The effective electron mass and band gap of 6 crystals of three elements were computed with revPBE in FLEUR MaX-R8.1. The table collects the results. We took the structures from earlier relaxations with PBE.

\begin{tabular}{lrrr}
\hline
crystal & structure & electron mass (mₑ) & band gap (eV) \\
\hline
Ag4Br3Cl & Pm-3m & 0.22 & 0.8 \\
AlInO3 & R3c & 0.28 & 2.4 \\
Al2AsP & R3m & 0.33 & 1.5 \\
Na4Br3Cl & Pm-3m & 0.35 & 4.5 \\
Li8SeS3 & Pm-3m & 0.40 & 3.2 \\
CaCdF4 & P4/mmm & 0.53 & 4.3 \\
\hline
\end{tabular}

- Where the band gap is larger, the effective electron mass is usually larger too.
- The tendency does not hold for AlInO3 and Al2AsP. Although the band gap of AlInO3 is larger (2.4 eV against 1.5 eV), its effective electron mass is smaller (0.28 mₑ against 0.33 mₑ).
- Of all entries, Na4Br3Cl has the largest band gap (4.5 eV). Ag4Br3Cl has the smallest (0.8 eV).

revPBE usually gives band gaps smaller than those measured.